Using SIESTA with vdW-DF-cx, we calculated the density, volume per atom and formation energy of 7 crystals of four elements. The table summarizes the values. The mean atomic mass in the table is not a result of the calculations. It follows directly from the formula.

```
crystal	density (g/cm³)	mean atomic mass (u)	volume per atom (Å³)	formation energy (eV/atom)
ZrHfTi2N2 (P2_1)	7.848	65.6	13.88	-1.55
NbPtTe2S2 (P2/m)	7.804	101.2	21.54	-0.57
ZrHf2Ti3H6 (Pm)	7.410	49.8	11.16	-0.44
SiSnPbC (Pmm2)	6.720	91.5	22.61	0.42
Si3Ge2PbC2 (P3m1)	5.756	57.6	16.61	0.21
Ga2In2SbAs3 (P3m1)	5.322	89.5	27.91	-0.15
Si3GeSnC3 (R3m)	4.533	39.0	14.27	0.01
```

The volume per atom ranges from 11.16 Å³ for ZrHf2Ti3H6 to 27.91 Å³ for Ga2In2SbAs3. In most cases, a larger volume per atom goes together with a higher mean atomic mass. Comparing Ga2In2SbAs3 with NbPtTe2S2 shows an exception. The volume per atom of Ga2In2SbAs3 is larger (27.91 Å³ against 21.54 Å³), while its mean atomic mass is lower (89.5 u against 101.2 u).